# Crystals of four elements, calculated effective electron mass and effective hole mass

Effective electron mass and effective hole mass were calculated for 14 crystals of four elements with rSCAN in VASP and are collected below. Crystal structures were relaxed with LDA before these calculations. The mean atomic mass needs no calculation and is given from the formula.

| crystal | electron mass (mₑ) | mean atomic mass (u) | hole mass (mₑ) |
|---|---|---|---|
| Ge2SnTe2Se (P3m1) | 0.20 | 99.69 | 0.05 |
| Sr4SiIBr3 (P-43m) | 0.18 | 82.80 | 0.50 |
| MgZn3HgS5 (R3m) | 0.20 | 58.13 | 0.56 |
| SiGeSe2S2 (C2) | 0.51 | 53.80 | 0.56 |
| ZnCu2SiS4 (I-42m) | 0.25 | 43.60 | 0.56 |
| Li5AlTeN2 (P4/mmm) | 0.27 | 24.14 | 0.60 |
| Y2Al3GaN6 (P3m1) | 0.45 | 34.38 | 0.60 |
| MgZn3CdS5 (R3m) | 0.21 | 49.32 | 0.61 |
| Li5InTeN2 (P4/mmm) | 0.24 | 33.90 | 0.69 |
| Sc2Al3GaN6 (P3m1) | 0.52 | 27.05 | 0.70 |
| La2ScAlO6 (P4/mmm) | 0.58 | 44.58 | 0.75 |
| SiGeSn2O8 (Immm) | 0.27 | 38.84 | 1.35 |
| Mg2SiGeN4 (Pc) | 0.32 | 25.67 | 1.55 |
| La2SnPbO6 (R3) | 1.66 | 69.97 | 2.03 |

The largest effective hole mass belongs to La2SnPbO6 (2.03 mₑ) and the smallest to Ge2SnTe2Se (0.05 mₑ). In most rows a larger effective hole mass goes with a larger effective electron mass.

Exception: Li5InTeN2 has the larger effective hole mass (0.69 mₑ vs 0.56 mₑ for SiGeSe2S2), but its effective electron mass is smaller (0.24 mₑ vs 0.51 mₑ). Averaged over the 3 crystals that contain oxygen, the effective hole mass is 1.38 mₑ. Over the rest it is 0.63 mₑ.